The table lists Debye temperature, elastic constant C13, elastic constant C11 and maximum zone-centre phonon frequency without LO shift for 9 crystals that contain tellurium, all calculated with PET-OMAD-S in UPET.

```
crystal     structure  elastic Debye temperature (K)  C13 (GPa)  C11 (GPa)  max. phonon at Γ, no LO shift (cm⁻¹)
MgTe              R3m                          175.9       27.3      52.96                                   264
NaLiSc2Te4     P4/mmm                          263.9       19.3     103.51                                   262
MgZnHgTe3        P3m1                          158.7       27.1      59.69                                   260
Mg2CdHgTe4       P3m1                          152.0       25.7      54.27                                   259
Zn4Te3Se          R3m                          229.7       29.4      88.88                                   217
LiBiTe2          R-3m                          171.8       20.7      59.90                                   212
Zn7CdTe8          R3m                          209.3       28.4      80.09                                   199
PdTe2       CdI2 type                          211.8       58.1     130.96                                   179
AuSbTe2           R3m                          159.0       58.5      87.45                                   137
```

As a rule, though with exceptions, the Debye temperature is higher in crystals whose elastic constant C11 is higher. An exception is MgZnHgTe3 against MgTe. Its elastic constant C11 is higher (59.69 GPa against 52.96 GPa), yet its Debye temperature is lower (158.7 K against 175.9 K). Averaged over the 3 crystals that contain magnesium, the Debye temperature is 162.2 K. The remaining crystals average 207.6 K.